# Computed Young's modulus and minimum optical phonon frequency for crystals of space group C2/m

For 6 crystals of space group C2/m, we calculated the Young's modulus and minimum optical phonon frequency with PET-MAD-S 1.6, using UPET 0.3.1. The results are collected in the table below. The mean atomic mass listed alongside is simply derived from each formula.

```json
[
  {"crystal": "Li2LuBiS4", "Young's modulus (GPa)": 73.21, "mean atomic mass (u)": 65.8, "min. optical phonon at Γ (cm⁻¹)": 61.3},
  {"crystal": "TaReSi4", "Young's modulus (GPa)": 360.14, "mean atomic mass (u)": 79.9, "min. optical phonon at Γ (cm⁻¹)": 128.0},
  {"crystal": "Ga6SbPTe4", "Young's modulus (GPa)": 76.37, "mean atomic mass (u)": 90.1, "min. optical phonon at Γ (cm⁻¹)": 29.3},
  {"crystal": "Sr4NbAlO8", "Young's modulus (GPa)": 194.35, "mean atomic mass (u)": 42.7, "min. optical phonon at Γ (cm⁻¹)": 104.9},
  {"crystal": "WSi2GeO8", "Young's modulus (GPa)": 369.83, "mean atomic mass (u)": 36.7, "min. optical phonon at Γ (cm⁻¹)": 156.4},
  {"crystal": "HfWSi4", "Young's modulus (GPa)": 261.10, "mean atomic mass (u)": 79.1, "min. optical phonon at Γ (cm⁻¹)": 143.5}
]
```

WSi2GeO8 has the highest minimum optical phonon frequency in the table, at 156.4 cm⁻¹, and Ga6SbPTe4 has the lowest minimum optical phonon frequency, at 29.3 cm⁻¹. The minimum optical phonon frequency and the Young's modulus largely go together in this set: a higher minimum optical phonon frequency usually comes with a higher Young's modulus. Compare Li2LuBiS4 and Ga6SbPTe4. Li2LuBiS4 has the higher minimum optical phonon frequency, 61.3 cm⁻¹ against 29.3 cm⁻¹, yet the Young's modulus of Li2LuBiS4, at 73.21 GPa, is lower than the 76.37 GPa of Ga6SbPTe4. Of the crystals listed, 3 contain silicon. Their minimum optical phonon frequency averages 142.6 cm⁻¹, against 65.2 cm⁻¹ for the remaining ones.